### Net spin moment per atom and volume per atom of crystals that contain vanadium

The table lists the net spin moment per atom and volume per atom of 11 crystals that contain vanadium. All values were calculated with PW91 in VASP.

| crystal | structure | net moment per atom (μB) | volume per atom (Å³) |
|---|---|---|---|
| VMnCr4O8 | F-43m | 1.33 | 10.77 |
| VCr2O4 | spinel | 1.25 | 10.82 |
| VCo2Sn | Heusler | 0.74 | 13.65 |
| VCo2Si | Heusler | 0.67 | 11.40 |
| VSnPbC | P3m1 | 0.40 | 21.36 |
| VOs2Si | Heusler | 0.22 | 13.45 |
| VMn2Si | Heusler | 0.21 | 11.37 |
| VFe2Si | Heusler | 0.20 | 11.13 |
| ZrHfVO6 | P3m1 | 0.11 | 10.35 |
| Li2VF6 | P-31m | 0.11 | 10.41 |
| Na2VZnO4 | P-6m2 | 0.03 | 13.36 |

There is no obvious link between the net spin moment per atom and the volume per atom here. Of all entries, VMnCr4O8 has the largest net spin moment per atom (1.33 μB) and Na2VZnO4 the smallest net spin moment per atom (0.03 μB).

These calculations do not show whether all of these crystals can be made. Some of them exist only on paper.